# Band gap, electron affinity and ionisation energy of films that contain aluminium

We calculate the band gap, electron affinity and ionisation energy of 13 films that contain aluminium with LDA in GPAW 26.7.0 and collect the values in the table below. A relaxation with r2SCAN provides the crystal structures used here.

| crystal | crystal structure | film | band gap (eV) | electron affinity (eV) | ionisation energy (eV) |
|---|---|---|---|---|---|
| AlN(001) | rock salt | 10.1 Å | 3.5 | 1.62 | 5.074 |
| Li3AlGa2Se3S3(010) | Cm | 5.5 Å | 1.5 | 3.76 | 5.250 |
| Al3Ga2P5(010) | Cm | 3.9 Å | 2.1 | 3.99 | 6.074 |
| Ga3AlN4(010) | Cm | 7.9 Å | 1.9 | 4.09 | 6.042 |
| InAlSb2(11-20) | P3m1 | 8.9 Å | 1.0 | 4.12 | 5.131 |
| AlGa2Sb2As(11-20) | P3m1 | 8.5 Å | 0.8 | 4.22 | 4.995 |
| AlIn2As3(100) | I-4m2 | 8.4 Å | 0.9 | 4.25 | 5.190 |
| Al2Se3(010) | Cc | 13.4 Å | 1.8 | 4.44 | 6.215 |
| AlAs(001) | Pa-3 | 13.9 Å | 1.0 | 4.45 | 5.497 |
| Al2GaAsP2(010) | Imm2 | 7.8 Å | 1.2 | 4.47 | 5.619 |
| GaAlAs2(100) | Pmn2_1 | 10.1 Å | 0.8 | 4.56 | 5.338 |
| AlGeP(11-20) | P3m1 | 7.8 Å | 0.5 | 4.63 | 5.184 |
| AlGa2As3(100) | Imm2 | 6.0 Å | 0.3 | 5.08 | 5.373 |

In most pairs of crystals, the one with the larger electron affinity has the smaller band gap. Compare Al2GaAsP2(010) with AlGa2Sb2As(11-20): Al2GaAsP2(010) has the larger electron affinity (4.47 eV versus 4.22 eV) but the larger band gap (1.2 eV versus 0.8 eV). The electron affinity peaks at 5.08 eV for AlGa2As3(100) and bottoms out at 1.62 eV for AlN(001).